I calculated the band gaps of 10 crystals of space group Pna2_1 with r2SCAN, using VASP, and put the results in the table below. The crystal structures come from a prior PBEsol relaxation. The average atomic mass is fixed by the formula, so it doesn't depend on the calculations.

<table>
<tr><th>crystal</th><th>mean atomic mass (u)</th><th>band gap (eV)</th></tr>
<tr><td>MgSiAs2</td><td>50.56</td><td>1.8</td></tr>
<tr><td>MgSnN2</td><td>42.76</td><td>1.6</td></tr>
<tr><td>InAlN2</td><td>42.45</td><td>2.1</td></tr>
<tr><td>LiGaS2</td><td>35.20</td><td>3.5</td></tr>
<tr><td>MgGeN2</td><td>31.24</td><td>3.4</td></tr>
<tr><td>ZnSiN2</td><td>30.37</td><td>4.0</td></tr>
<tr><td>LiNbO3</td><td>29.57</td><td>3.5</td></tr>
<tr><td>ScAlN2</td><td>24.99</td><td>3.0</td></tr>
<tr><td>MgSiN2</td><td>20.10</td><td>4.7</td></tr>
<tr><td>SiO2</td><td>20.03</td><td>6.3</td></tr>
</table>

The band gap and the mean atomic mass run against each other fairly well: a larger band gap mostly means a lower mean atomic mass, with some exceptions. It doesn't hold for every pair. For LiGaS2 I get a band gap of 3.5 eV and a mean atomic mass of 35.20 u, for ScAlN2 a band gap of 3.0 eV and a mean atomic mass of 24.99 u, so LiGaS2 has the larger band gap but its mean atomic mass is higher. SiO2 has the largest band gap in the table at 6.3 eV, and MgSnN2 has the smallest band gap at 1.6 eV.